# Table of surface energy relative to the bulk and H2, minimum direct gap, ionisation energy and electron affinity for films with (110) faces

Calculations with r2SCAN in VASP give the surface energy relative to the bulk and H2, minimum direct gap, ionisation energy and electron affinity listed below for 8 films with (110) faces.

```json
[
  {"crystal": "C(110)", "crystal structure": "diamond", "film": "3.8 Å, H-capped", "surface energy against bulk and H2 (J/m²)": -0.792, "minimum direct gap (eV)": 3.2, "ionisation energy (eV)": 3.9, "electron affinity (eV)": 0.700},
  {"crystal": "SiC(110)", "crystal structure": "zinc blende", "film": "7.7 Å, H-capped", "surface energy against bulk and H2 (J/m²)": -0.040, "minimum direct gap (eV)": 2.6, "ionisation energy (eV)": 5.3, "electron affinity (eV)": 2.844},
  {"crystal": "Si(110)", "crystal structure": "Ia-3", "film": "4.7 Å, H-capped", "surface energy against bulk and H2 (J/m²)": 0.014, "minimum direct gap (eV)": 2.4, "ionisation energy (eV)": 5.2, "electron affinity (eV)": 2.845},
  {"crystal": "Si3Sn(110)", "crystal structure": "C2/m", "film": "7.7 Å, H-capped", "surface energy against bulk and H2 (J/m²)": 0.264, "minimum direct gap (eV)": 2.6, "ionisation energy (eV)": 5.1, "electron affinity (eV)": 3.250},
  {"crystal": "SiGe(110)", "crystal structure": "zinc blende", "film": "21.8 Å, H-capped", "surface energy against bulk and H2 (J/m²)": 0.275, "minimum direct gap (eV)": 1.0, "ionisation energy (eV)": 4.5, "electron affinity (eV)": 3.539},
  {"crystal": "Ge(110)", "crystal structure": "Ia-3", "film": "4.9 Å, H-capped", "surface energy against bulk and H2 (J/m²)": 0.288, "minimum direct gap (eV)": 1.8, "ionisation energy (eV)": 5.0, "electron affinity (eV)": 3.296},
  {"crystal": "SiGe2Sn(110)", "crystal structure": "I-42d", "film": "6.3 Å, H-capped", "surface energy against bulk and H2 (J/m²)": 0.331, "minimum direct gap (eV)": 1.7, "ionisation energy (eV)": 4.8, "electron affinity (eV)": 3.201},
  {"crystal": "GeSn(110)", "crystal structure": "zinc blende", "film": "10.8 Å, H-capped", "surface energy against bulk and H2 (J/m²)": 0.443, "minimum direct gap (eV)": 0.8, "ionisation energy (eV)": 4.6, "electron affinity (eV)": 3.786}
]
```

The surface energy relative to the bulk and H2 is highest for GeSn(110), at 0.443 J/m², and lowest for C(110), at −0.792 J/m². Crystals with a higher surface energy relative to the bulk and H2 tend to have a smaller minimum direct gap. The tendency does not hold for every pair. For Si3Sn(110), the surface energy relative to the bulk and H2 is higher than for Si(110) (0.264 J/m² and 0.014 J/m²), but the minimum direct gap is larger (2.6 eV and 2.4 eV).